**Maximum zone-centre phonon frequency without LO shift and mean nearest-neighbour distance of crystals that contain phosphorus**

Here we look at 15 crystals that contain phosphorus. For each one, PBEsol calculations in SIESTA 5.4.2 gave the maximum zone-centre phonon frequency without LO shift and mean nearest-neighbour distance shown in the table.

```
crystal          max. phonon at Γ, no LO shift (cm⁻¹)  mean nearest-neighbour distance (Å)
CuSnPF (P4/mmm)                                   378                               2.2595
Ga2PN (P4/mmm)                                    389                               2.3712
Ga2AsP (P-4m2)                                    347                               2.4026
GaInAsP (Pmm2)                                    322                               2.4642
GaSb2P3 (I-4m2)                                   342                               2.5178
NbP (WC type)                                     368                               2.5273
InP (wurtzite)                                    327                               2.5587
AuAsPI (Pmm2)                                     282                               2.5725
In3SbP2 (P3m1)                                    312                               2.5996
LiLaGeP2 (Pmmm)                                   376                               2.6235
LiLaPbP2 (Pmmm)                                   374                               2.6950
BaHg2P2 (P-3m1)                                   244                               2.7412
SnP (rock salt)                                   140                               2.7791
YP (rock salt)                                    258                               2.8036
K4PbP2 (R-3m)                                     237                               3.0426
```

- K4PbP2 has the largest mean nearest-neighbour distance, 3.0426 Å, and CuSnPF the smallest, 2.2595 Å.
- In most cases a crystal with a higher maximum zone-centre phonon frequency without LO shift than another has a smaller mean nearest-neighbour distance.
- Not every pair follows this. For LiLaGeP2 and GaInAsP the maximum zone-centre phonon frequency without LO shift is 376 cm⁻¹ and 322 cm⁻¹, and the mean nearest-neighbour distance is 2.6235 Å and 2.4642 Å, so LiLaGeP2 has the higher maximum zone-centre phonon frequency without LO shift but the larger mean nearest-neighbour distance.